For 11 crystals that contain copper, the net spin moment per atom and volume per atom were calculated with PBEsol using VASP, and the results are collected in the table.

| crystal | net moment per atom (μB) | volume per atom (Å³) |
|---|---|---|
| Ni2Cu2N (P4/mmm) | 0.07 | 10.4 |
| Zn3CuO4 (P3m1) | 0.04 | 11.7 |
| Al2Co5Cu3 (Pm) | 0.65 | 11.4 |
| In2CuSnO6 (P-6m2) | 0.10 | 12.5 |
| CoCuSO (Cm) | 0.00 | 13.3 |
| LaNi4Cu (P-6m2) | 0.09 | 13.9 |
| Co2Cu2Ag (R-3m) | 0.64 | 12.1 |
| Eu2CuAgSb2 (P-6m2) | 2.33 | 24.2 |
| Zn2CuO3 (I-4m2) | 0.15 | 11.6 |
| MnCuTeSe (R3m) | 1.01 | 18.9 |
| Co2Cu (CdI2 type) | 1.06 | 10.7 |

The largest volume per atom in the table was found for Eu2CuAgSb2 (24.2 Å³), the smallest volume per atom for Ni2Cu2N (10.4 Å³). The net spin moment per atom did not follow the volume per atom in any clear way across these crystals.